**Computed band gaps of crystals that contain aluminium**

The following table gives calculated band gaps for 8 crystals that contain aluminium. The calculations used WC as implemented in Quantum ESPRESSO 7.5. All structures had been relaxed with r2SCAN prior to the calculations reported here. Unlike the other columns, the mean atomic mass derives from the formula rather than from the calculations.

```
crystal	mean atomic mass (u)	band gap (eV)
Ta3AlC2 (P6_3/mmc)	99.0	0.0
AlGaInSb3 (P3m1)	96.1	0.0
Al3NiRu2 (Cmmm)	57.0	0.0
Al4SbAs3 (P3m1)	56.8	0.5
AlGaInP3 (P3m1)	50.7	1.0
Al2InBN4 (P3m1)	29.5	1.2
Sc2AlBiO6 (P-6m2)	42.2	1.9
AlBN2 (P3m1)	16.5	4.0
```

Where the band gap is larger, the mean atomic mass is usually lower. One departure from the trend concerns Sc2AlBiO6 and Al2InBN4. The band gap is 1.9 eV for Sc2AlBiO6 and 1.2 eV for Al2InBN4, while the mean atomic mass is 42.2 u and 29.5 u respectively, so the mean atomic mass of Sc2AlBiO6 is higher.